**Crystals of the CsCl type that contain silver, lattice parameter a and maximum zone-centre phonon frequency without LO shift**

Calculated values, PBE in VASP 6.6.1: lattice parameter a and maximum zone-centre phonon frequency without LO shift for 9 crystals of the CsCl type that contain silver, one row per crystal.

```
crystal   a (Å)  max. phonon at Γ, no LO shift (cm⁻¹)
ScAg     3.4384                                 158.4
YAg      3.6432                                 117.5
AgPb     3.6623                                  72.6
LaAg     3.8312                                  93.7
TiAg     3.2839                                 170.5
AlAg     3.2364                                 171.0
LiAg     3.1739                                 311.8
CoAg     3.0678                                 208.9
LuAg     3.5621                                 103.2
```

Of all rows, LiAg shows the highest maximum zone-centre phonon frequency without LO shift, at 311.8 cm⁻¹. The lowest maximum zone-centre phonon frequency without LO shift belongs to AgPb, at 72.6 cm⁻¹. The lattice parameter a and the maximum zone-centre phonon frequency without LO shift tend to move in opposite directions in this table, although a few rows break the pattern. One exception is YAg: its lattice parameter a is larger than that of LuAg (3.6432 Å against 3.5621 Å), yet its maximum zone-centre phonon frequency without LO shift is higher (117.5 cm⁻¹ against 103.2 cm⁻¹). Down the group (ScAg 158.4 cm⁻¹, YAg 117.5 cm⁻¹, LaAg 93.7 cm⁻¹) the maximum zone-centre phonon frequency without LO shift drops steadily, with no step going the other way.